For 19 crystals of space group Cm we computed the band gap and effective electron mass at the PBEsol level in GPAW 26.7.0. The results are given in the following table.

```
crystal,band gap (eV),electron mass (mₑ)
Ba2ZrHf3Sn2O12,3.07,0.774
ScAlGa2O6,3.02,0.337
ZrHf2TiO8,2.94,0.973
ZrSiN2O,2.77,1.172
Mg3In2GeO8,1.84,0.275
Mg3Zn5O8,1.42,0.220
ZnCdSi2O6,1.42,0.307
Mg3CdO4,1.34,0.292
Zn2SO,1.19,0.157
Zn4Be2Te2Se3S,0.99,0.167
Zn5PbSe4S2,0.85,0.184
Zn3In2GeO8,0.81,0.187
AlGa4As5,0.67,0.041
ZnCd4Se4S,0.60,0.067
CaMnSeS,0.50,0.607
AlGa2InSe6,0.47,0.184
Al7GaSb4As4,0.46,0.121
Cd4TeSeS2,0.40,0.072
AlIn2As3,0.30,0.029
```

The largest effective electron mass in the table belongs to ZrSiN2O (1.172 mₑ), and the smallest to AlIn2As3 (0.029 mₑ). As a rule of thumb for this table, the larger the band gap, the larger the effective electron mass, although the trend is not strict.

One exception is Zn2SO compared with CaMnSeS: Zn2SO has the larger band gap of the two (1.19 eV against 0.50 eV), yet its effective electron mass is smaller (0.157 mₑ against 0.607 mₑ). The 3 crystals that contain zirconium have a mean effective electron mass of 0.973 mₑ, compared with 0.203 mₑ for the others. PBEsol typically underestimates band gaps relative to measured values.